We calculated the volume per atom, density and formation energy of 9 crystals that contain bismuth with PBEsol, running the calculations in VASP 6.6.1. The table gathers the results.

```
crystal     structure  volume per atom (Å³)  density (g/cm³)  formation energy (eV/atom)
Rb2LiBiCl6     P4/mmm                  30.2             3.29                      -1.552
TaNbBi2            Pc                  22.3            12.85                       0.376
Pd2Bi2TeSe       P2_1                  23.3             9.93                      -0.367
CaReBiSb       I4/mmm                  23.8             9.70                       0.016
BaTa2Bi2O9     I4/mmm                  13.6             9.27                      -2.452
RuBiO3            R3c                  11.8            10.09                      -1.036
AuPdSn6Bi2         P2                  25.2             9.44                      -0.171
LiZn4Bi2P      P4/mmm                  26.5             5.62                       0.073
Cs2LiBiI6      P4/mmm                  44.2             4.67                      -1.180
```

There is a tendency here, though not a strict law. A higher density generally goes with a smaller volume per atom. Pd2Bi2TeSe and BaTa2Bi2O9 run against this tendency. Pd2Bi2TeSe has the higher density of the two (9.93 g/cm³ and 9.27 g/cm³), while its volume per atom is larger (23.3 Å³ and 13.6 Å³). Although Pd2Bi2TeSe has the larger volume per atom, it is the denser of the two. This is because the mean atomic mass of Pd2Bi2TeSe is 139.6 u, compared with 75.8 u for BaTa2Bi2O9.

We cannot tell from these calculations whether all of the crystals can be made. Some of them exist only on paper.